Listed: 6 crystals of four elements, with their band gaps from r2SCAN+rVV10 calculations in VASP 6.6.1. Structural relaxation was done separately, with r2SCAN. No calculation is needed for the mean atomic mass, which follows from the formula.

| crystal | structure | band gap (eV) | mean atomic mass (u) |
|---|---|---|---|
| Sc2HfGeO7 | Cm | 5.0 | 41 |
| Ba2HfPbO6 | P4/mmm | 1.9 | 76 |
| GaInSbAs | Pmm2 | 0.0 | 95 |
| Cs2V2I3Br3 | P-6m2 | 1.6 | 99 |
| SrPd2BiP | I4mm | 0.0 | 108 |
| La2MgTlAg4 | P4/mmm | 0.0 | 117 |

Crystals with a higher mean atomic mass mostly have a smaller band gap. This does not hold for Cs2V2I3Br3 and GaInSbAs. The mean atomic mass of Cs2V2I3Br3, 99 u, exceeds the 95 u of GaInSbAs, but the band gap of Cs2V2I3Br3 is larger: 1.6 eV against 0.0 eV.